Computed distance to the site's neighbours and change in volume per atom of point defects in crystals that contain tellurium

The table below lists the distance to the site's neighbours and change in volume per atom of 9 point defects in crystals that contain tellurium. All values were calculated with rVV10 in the unnamed code.

```
crystal     crystal structure                      defect  mean distance to neighbours (Å)  change in volume (%)
Ge2Sb2Te5               P-3m1                    7.14% Pb                             3.24                 -0.62
Bi2Te3                   R-3m  Se-doped, cell of 35 atoms                             3.22                 -0.92
Bi4Sb2Te8S               C2/m  Sn-doped, cell of 30 atoms                             3.14                 -0.81
NbTe2               CdI2 type                      25% Bi                             3.05                 -0.26
Ge3Bi2Te6                  Cm  Sb-doped, cell of 33 atoms                             3.01                  0.72
GeSb2Te4                  R3m  Fe-doped, cell of 28 atoms                             2.88                 -2.72
ZrMoTe4                P2_1/m                      25% Ta                             2.85                 -1.09
Hf2TeSeS2                P3m1                    12.5% Sc                             2.56                  0.09
WMoTe4                  P-3m1                     4.17% P                             2.43                 -1.38
```

Within this table, the change in volume per atom and the distance to the site's neighbours show no clear relation to each other. The 3 crystals that contain antimony have a mean change in volume per atom of -1.38 %, while the remaining crystals have a mean of -0.47 %. Of all the entries, Sb-doped Ge3Bi2Te6 shows the largest change in volume per atom (0.72 %), while Fe-doped GeSb2Te4 shows the smallest change in volume per atom (-2.72 %).